For 9 crystals of three elements, the band gaps below were calculated with HSEsol in VASP 6.6.1. The structures had been relaxed beforehand with a different method, r2SCAN+rVV10. The mean atomic mass follows directly from the formula and is not a calculated value.

| crystal | structure | band gap (eV) | mean atomic mass (u) |
|---|---|---|---|
| GaBN2 | Aem2 | 3.83 | 27 |
| AlBN2 | Aem2 | 3.38 | 16 |
| AlBN2 | P3m1 | 3.31 | 16 |
| WMoO6 | Pm | 2.68 | 47 |
| LiGaO2 | P4mm | 1.64 | 27 |
| WMoSe4 | C2/m | 1.43 | 99 |
| CdCuO2 | P4/nmm | 0.00 | 52 |
| CdSnS2 | P4mm | 0.00 | 74 |
| GaAuO2 | P4mm | 0.00 | 75 |

Crystals with a higher mean atomic mass mostly have a smaller band gap. GaBN2 breaks this tendency: its mean atomic mass is higher than that of AlBN2 (P3m1) (27 u against 16 u), yet its band gap is larger (3.83 eV against 3.31 eV). Split the table: 3 crystals contain boron, with a mean band gap of 3.51 eV. The others average 0.96 eV.